Summary of band gap, lattice parameter a and density for crystals of space group I4/mmm that contain nitrogen

The table lists the band gap, lattice parameter a and density of 6 crystals of space group I4/mmm that contain nitrogen, calculated with PBE in GPAW 26.7.0.

| crystal | band gap (eV) | a (Å) | density (g/cm³) |
|---|---|---|---|
| Zr2TiN3 | 0.00 | 3.1803 | 6.6 |
| Ti2NbN3 | 0.00 | 3.0518 | 6.4 |
| Mg2ZnN2 | 0.46 | 3.1541 | 3.9 |
| Al2InN3 | 2.00 | 3.0740 | 5.7 |
| Al2GaN3 | 2.36 | 2.9404 | 5.1 |
| Li2CN2 | 3.73 | 3.7283 | 1.5 |

- The highest density in the table is found for Zr2TiN3 (6.6 g/cm³), the lowest for Li2CN2 (1.5 g/cm³).
- On the whole, the band gap is smaller where the density is higher, although the tendency is not strict.
- One departure from this is found for Al2InN3 compared with Mg2ZnN2. The density is higher for Al2InN3 (5.7 g/cm³ against 3.9 g/cm³), but the band gap is larger (2.00 eV against 0.46 eV).